Table of volume per atom and density for crystals that contain silicon

Calculated volume per atom and density are given for 11 crystals that contain silicon. The calculations used BLYP and were run in VASP 6.6.1. The mean atomic mass requires no calculation beyond the formula of each crystal.

| crystal | structure | volume per atom (Å³) | density (g/cm³) | mean atomic mass (u) |
|---|---|---|---|---|
| SiO2 | Imma | 19.2 | 1.73 | 20 |
| SiO2 | P6_422 | 14.2 | 2.34 | 20 |
| Si3N4 | P-43m | 10.3 | 3.23 | 20 |
| SiC | P6_3mc | 10.8 | 3.10 | 20 |
| SiC | zinc blende | 10.8 | 3.09 | 20 |
| TiSi2 | P6/mmm | 15.0 | 3.83 | 35 |
| TiSi2 | Fddd | 15.0 | 3.84 | 35 |
| TiSi2 | Immm | 15.1 | 3.82 | 35 |
| NiSi2 | fluorite | 14.3 | 4.45 | 38 |
| MoSi2 | P6_222 | 14.2 | 5.91 | 51 |
| TaSi2 | P6_422 | 15.4 | 8.49 | 79 |

The mean atomic mass and the density broadly rise together: a higher mean atomic mass usually comes with a higher density. The highest density in the table belongs to TaSi2 (8.49 g/cm³), the lowest to SiO2 (Imma) (1.73 g/cm³).